## Distance to the site's neighbours and change in volume per atom of point defects in crystals that contain gallium

Calculations with PBE+D3(BJ) in VASP 6.6.1 gave distance to the site's neighbours and change in volume per atom for 10 point defects in crystals that contain gallium, as tabulated below.

```
crystal      crystal structure                                            defect  mean distance to neighbours (Å)  change in volume (%)
Ga4In4Se7S                  Pm                                            25% Pb                           2.8125                 5.132
GaSe                  P6_3/mmc  25% Bi, −0.8% biaxial strain in the (0001) plane                           2.8092                 4.433
Ga4Se3S                   P3m1                         I-doped, cell of 32 atoms                           2.7769                 1.620
GaIn3TeSe3                P3m1                                          16.7% Ge                           2.6925                 0.374
GaP                zinc blende                        Te-doped, cell of 32 atoms                           2.6568                 2.375
Ga3P3H2                    R3m                        Te-doped, cell of 32 atoms                           2.6444                 3.485
Ga6In2Se5S3               P3m1                                          5.56% Cd                           2.6029                 0.189
GaTe                  P6_3/mmc                        Zn-doped, cell of 32 atoms                           2.5781                -0.851
Ga3InTeSe3                P3m1                        Al-doped, cell of 32 atoms                           2.4744                -0.050
Ga4TeSe3                  P3m1                                          8.33% As                           2.4339                -0.413
```

Crystals with a larger change in volume per atom mostly have a larger distance to the site's neighbours as well. Te-doped Ga3P3H2 and I-doped Ga4Se3S run against this tendency. Te-doped Ga3P3H2 has the larger change in volume per atom, 3.485 % against 1.620 %, yet its distance to the site's neighbours is smaller: 2.6444 Å against 2.7769 Å. The 4 entries that contain tellurium have an average change in volume per atom of -0.235 %, compared with 2.872 % for all other entries.